Young's modulus, effective electron mass and elastic constant C12 of crystals of space group I-4m2

Each of the 10 crystals of space group I-4m2 in this table has its Young's modulus, effective electron mass and elastic constant C12 given, calculated with PBEsol in VASP.

\begin{tabular}{lrrr}
\hline
crystal & Young's modulus (GPa) & electron mass (mₑ) & C12 (GPa) \\
\hline
ZnCd2Te2Se & 46 & 0.06 & 26.8 \\
ZnCd2Te3 & 44 & 0.06 & 24.3 \\
BeCd2Te2Se & 53 & 0.11 & 26.2 \\
Be2Cd3TeS4 & 51 & 0.16 & 34.9 \\
Mg3Te2Se & 34 & 0.19 & 24.9 \\
YScIn2N4 & 257 & 0.19 & 104.0 \\
Al5SbAs2P2 & 99 & 0.36 & 31.1 \\
NaLiLu2O4 & 181 & 0.40 & 107.6 \\
Hf2SiGeO8 & 262 & 0.55 & 81.2 \\
ZrHfO4 & 122 & 0.63 & 107.6 \\
\hline
\end{tabular}

Crystals with a higher elastic constant C12 mostly have a larger effective electron mass too. ZnCd2Te2Se and Mg3Te2Se go against this. ZnCd2Te2Se has the higher elastic constant C12, 26.8 GPa to 24.9 GPa, while its effective electron mass of 0.06 mₑ is smaller than the 0.19 mₑ of Mg3Te2Se. Of the crystals here, 3 contain oxygen. The effective electron mass averages 0.53 mₑ among them and 0.16 mₑ among the rest.